Calculated values of effective hole masses across crystals of space group Cm that contain phosphorus

What follows is a table of effective hole masses for 17 crystals of space group Cm that contain phosphorus, computed with VASP at the LAK level. The geometries come from an earlier relaxation with r2SCAN and were kept as they were for the present calculations. Unlike the other columns, the mean atomic mass is not calculated in these runs. It is derived from the formula alone.

| crystal | hole mass (mₑ) | mean atomic mass (u) |
|---|---|---|
| In5SbAs3P | 0.095 | 95 |
| GaIn2AsP2 | 0.200 | 73 |
| Ga5SbAs3P | 0.165 | 73 |
| In4BP5 | 0.218 | 62 |
| AlGaInAsP2 | 0.279 | 58 |
| Al5SbAs3P | 0.373 | 51 |
| AlGaAsP | 0.378 | 51 |
| Al2GaAsP2 | 0.316 | 43 |
| Na2Mg2SbP | 0.425 | 41 |
| Al2AsP | 0.339 | 40 |
| GaAlP2 | 0.398 | 40 |
| Al2InBP4 | 0.430 | 38 |
| AlGa2BP4 | 0.291 | 38 |
| Al5InP6 | 0.400 | 36 |
| Al6AsP5 | 0.372 | 33 |
| Al2B3P2N3 | 0.444 | 19 |
| B4PN3 | 0.312 | 15 |

A higher mean atomic mass mostly goes together with a smaller effective hole mass in this set, with some exceptions. Set against B4PN3, Na2Mg2SbP breaks the pattern: with 41 u its mean atomic mass is higher than the 15 u of B4PN3, but with 0.425 mₑ its effective hole mass is larger than the 0.312 mₑ of B4PN3.